# Density, volume per atom and band gap for a set of crystals that contain zinc

Listed below are the calculated density, volume per atom and band gap of 8 crystals that contain zinc. The calculations were done with vdW-DF3-opt1 in Quantum ESPRESSO. No calculation is needed for the mean atomic mass, which follows from the formula.

| crystal | density (g/cm³) | volume per atom (Å³) | band gap (eV) | mean atomic mass (u) |
|---|---|---|---|---|
| ZnHg3S4 (P-43m) | 6.865 | 24.05 | 0.00 | 99.4 |
| ZnSe (P6_222) | 5.898 | 20.32 | 0.52 | 72.2 |
| ZnGaNO (Pmc2_1) | 5.880 | 11.66 | 1.19 | 41.3 |
| Cu2ZnSnSe4 (I-4) | 5.674 | 22.94 | 0.00 | 78.4 |
| ZnInCdCuS4 (I-4) | 4.695 | 21.41 | 0.44 | 60.5 |
| ZnS (zinc blende) | 4.192 | 19.30 | 2.01 | 48.7 |
| ZnS (P6_3mc) | 4.191 | 19.31 | 2.04 | 48.7 |
| Mg3ZnS4 (P-43m) | 2.553 | 21.67 | 2.87 | 33.3 |

Looking down the table, one sees that the band gap mostly runs opposite to the mean atomic mass: crystals with a higher mean atomic mass usually have a smaller band gap. A comparison of ZnS (P6_3mc) with ZnGaNO runs against this tendency: ZnS (P6_3mc) has a higher mean atomic mass (48.7 u against 41.3 u), and yet its band gap, 2.04 eV, is larger than the 1.19 eV of ZnGaNO.